**Table of maximum atomic spin moment and density of states near the Fermi level for point defects in crystals that contain manganese**

The following table holds calculated values. It gives the maximum atomic spin moment and density of states near the Fermi level for 7 point defects in crystals that contain manganese. The calculations used r2SCAN in the unnamed plane-wave code. The geometries come from an earlier relaxation with PBE, a separate method.

\begin{tabular}{lrrrr}
\hline
crystal & crystal structure & defect & max. spin moment of an atom (μB) & DOS within 0.4 eV of the Fermi level (states/eV per atom) \\
\hline
Ta3Mn3Sb2 & Pmm2 & Ta-on-Sb antisite (site 1 of 2), cell of 32 atoms & 3.358 & 0.82 \\
MnFe6Co & P4/mmm & Cu-doped, cell of 32 atoms & 2.911 & 0.70 \\
Mn2P & P-62m & Te-doped, cell of 27 atoms & 3.124 & 0.54 \\
MnNiP & P-62m & Mn vacancy, cell of 26 atoms & 3.287 & 0.49 \\
MnHg & CsCl type & Mn vacancy, cell of 31 atoms & 4.295 & 0.48 \\
MnTe & NiAs type & N interstitial, cell of 37 atoms & 4.316 & 0.15 \\
MnIn2FeO6 & P-6m2 & Hg-doped, cell of 30 atoms & 3.719 & 0.14 \\
\hline
\end{tabular}

- As a rule, a higher density of states near the Fermi level goes with a smaller maximum atomic spin moment in this table.
- Compare the Ta-on-Sb antisite in Ta3Mn3Sb2 with Te-doped Mn2P. The density of states near the Fermi level is higher for the Ta-on-Sb antisite in Ta3Mn3Sb2 (0.82 states/eV per atom against 0.54 states/eV per atom). The maximum atomic spin moment is larger for the Ta-on-Sb antisite in Ta3Mn3Sb2 (3.358 μB against 3.124 μB). This runs against the tendency.
- The N interstitial in MnTe has the largest maximum atomic spin moment in the table, at 4.316 μB. Cu-doped MnFe6Co has the smallest, at 2.911 μB.